# Maximum zone-centre phonon frequency without LO shift and formation energy across a set of crystals of space group P3m1

Using SevenNet-l3i5 calculations run in SevenNet 0.13.0, the maximum zone-centre phonon frequency without LO shift and formation energy were determined for 7 crystals of space group P3m1. The results are shown below. Of the quantities in the table, the mean atomic mass is the one that follows from the formula rather than from a calculation.

\begin{tabular}{lrrr}
\hline
crystal & max. phonon at Γ, no LO shift (cm⁻¹) & mean atomic mass (u) & formation energy (eV/atom) \\
\hline
B3AsPN & 1119.18 & 25.39 & -0.08 \\
In2PdSn & 157.86 & 113.69 & -0.19 \\
LiBS2 & 830.85 & 20.47 & -0.52 \\
Al3NiRh & 344.42 & 48.51 & -0.78 \\
HfV2CN2 & 735.56 & 53.40 & -1.04 \\
MgBe3O4 & 1032.29 & 14.42 & -2.57 \\
La5ScO9 & 614.63 & 58.90 & -3.38 \\
\hline
\end{tabular}

The maximum zone-centre phonon frequency without LO shift ranges from 157.86 cm⁻¹ for In2PdSn to 1119.18 cm⁻¹ for B3AsPN. On the whole, the maximum zone-centre phonon frequency without LO shift runs against the mean atomic mass, with crystals of higher mean atomic mass mostly showing a lower maximum zone-centre phonon frequency without LO shift. A counterexample is provided by B3AsPN, whose mean atomic mass of 25.39 u is higher than the 20.47 u of LiBS2, while its maximum zone-centre phonon frequency without LO shift of 1119.18 cm⁻¹ is higher than that of LiBS2, which is 830.85 cm⁻¹.